**A table of surface energy and mean nearest-neighbour distance for films with (010) faces**

Using MACE with MACE-MPA-0+D3(BJ), we obtained the surface energy and mean nearest-neighbour distance of 16 films with (010) faces, listed below.

| crystal | crystal structure | film | surface energy (J/m²) | mean nearest-neighbour distance (Å) |
|---|---|---|---|---|
| InCdAgSe3(010) | Cm | 8.5 Å | 0.429 | 2.588 |
| CdSbS2Br(010) | C2/m | 3.9 Å | 0.318 | 2.537 |
| Cu2GeSe3(010) | Cc | 17.9 Å | 0.645 | 2.373 |
| Al2GaP3(010) | Imm2 | 5.8 Å | 1.113 | 2.316 |
| In2Ag3BiO6(010) | C2/m | 10.2 Å | 0.942 | 2.118 |
| Zn2NCl(010) | Pna2_1 | 7.3 Å | 0.895 | 1.996 |
| MgZn2O3(010) | Imm2 | 19.4 Å | 1.278 | 1.959 |
| LaTaO4(010) | C2/c | 5.7 Å | 1.307 | 1.948 |
| MgZnO2(010) | Pmc2_1 | 5.6 Å | 1.508 | 1.914 |
| ScInCu2O4(010) | C2/m | 6.5 Å | 1.213 | 1.897 |
| Na2SeO4(010) | Fddd | 7.8 Å | 0.686 | 1.856 |
| TiGeO4(010) | Cmmm | 6.4 Å | 0.941 | 1.854 |
| Ti2N2O(010) | Cmc2_1 | 12.0 Å | 1.485 | 1.844 |
| NbVO5(010) | Cm | 3.7 Å | 0.653 | 1.773 |
| SrSO3(010) | P2_1/m | 5.3 Å | 0.728 | 1.736 |
| NaNO2(010) | Imm2 | 13.7 Å | 0.558 | 1.552 |

At the two ends of the surface energy range sit MgZnO2(010), with 1.508 J/m², and CdSbS2Br(010), with 0.318 J/m². No clear trend links the mean nearest-neighbour distance to the surface energy within this table. On average, the surface energy is 0.587 J/m² for the 3 crystals that contain selenium and 0.995 J/m² for the others. With almost equal mean nearest-neighbour distances of 1.856 Å and 1.844 Å, Na2SeO4(010) and Ti2N2O(010) still differ clearly in surface energy: 0.686 J/m² against 1.485 J/m².